## Results for crystals of space group Cm that contain tellurium: effective electron mass, mean nearest-neighbour distance and formation energy

We calculated the effective electron mass, mean nearest-neighbour distance and formation energy of 10 crystals of space group Cm that contain tellurium. The calculations used r2SCAN+D3(BJ) and were run in VASP. Unlike the other columns, the mean atomic mass was not calculated. It is taken from the formula.

| crystal | electron mass (mₑ) | mean nearest-neighbour distance (Å) | formation energy (eV/atom) | mean atomic mass (u) |
|---|---|---|---|---|
| Al8Te2Se3S3 | 0.5 | 2.42 | -0.76 | 50.3 |
| Ga8Te2Se3S3 | 0.3 | 2.43 | -0.63 | 71.6 |
| In8Te2Se3S3 | 0.1 | 2.63 | -0.62 | 94.2 |
| Ga3In3Te2Se4 | 0.1 | 2.56 | -0.56 | 93.7 |
| Ga6Te4SeS | 0.3 | 2.48 | -0.50 | 86.6 |
| Ga5InTe6 | 0.3 | 2.57 | -0.41 | 102.4 |
| Bi5SbTe2S7 | 0.2 | 2.77 | -0.41 | 109.8 |
| BiSbTeSe2 | 0.2 | 2.91 | -0.31 | 123.3 |
| Bi3SbTe4S2 | 0.1 | 2.93 | -0.28 | 132.3 |
| BiSb3Te5Se | 0.1 | 2.94 | -0.19 | 129.1 |

Crystals with a higher formation energy mostly have a higher mean atomic mass as well. Ga6Te4SeS and In8Te2Se3S3 go against this. Ga6Te4SeS has a higher formation energy (-0.50 eV/atom against -0.62 eV/atom), yet its mean atomic mass is lower (86.6 u against 94.2 u).